Results for crystals that contain tungsten: formation energy and mean nearest-neighbour distance

For 14 crystals that contain tungsten I calculated the formation energy and mean nearest-neighbour distance with PW91, using SIESTA 5.4.2. The results are in the table. The mean atomic mass did not need a calculation and simply followed from the chemical formula.

```
crystal          formation energy (eV/atom)  mean atomic mass (u)  mean nearest-neighbour distance (Å)
WGeO5 (I4mm)                          -1.66                    48                                 1.84
HfWO5 (I4mm)                          -2.70                    63                                 1.88
TiV2WO8 (Pm)                          -2.57                    38                                 1.92
TiIr2WO8 (Pm)                         -1.73                    62                                 1.96
W2SnO8 (Cmmm)                         -1.82                    56                                 1.97
IrW2MoO8 (Cmm2)                       -1.80                    65                                 1.98
IrWO4 (Cmmm)                          -1.46                    73                                 1.99
TiAlWC (P6_3mc)                       -0.52                    68                                 2.29
TiWSi4 (F222)                         -0.40                    57                                 2.52
TaWSiGe (Pmm2)                        -0.01                   116                                 2.59
WMo2 (Fmmm)                            0.00                   125                                 2.75
W3Mo (P-1)                             0.00                   162                                 2.75
NbW3 (Cmmm)                           -0.05                   161                                 2.75
RbW3 (Fm-3m)                           1.98                   159                                 2.89
```

Of all the crystals in the table, RbW3 came out with the largest mean nearest-neighbour distance, 2.89 Å, while WGeO5 came out with the smallest mean nearest-neighbour distance, 1.84 Å. There was a general tendency for a larger mean nearest-neighbour distance to go with a higher formation energy. One exception was W2SnO8: its mean nearest-neighbour distance was larger than that of WGeO5 (1.97 Å against 1.84 Å), yet its formation energy was lower (-1.82 eV/atom against -1.66 eV/atom).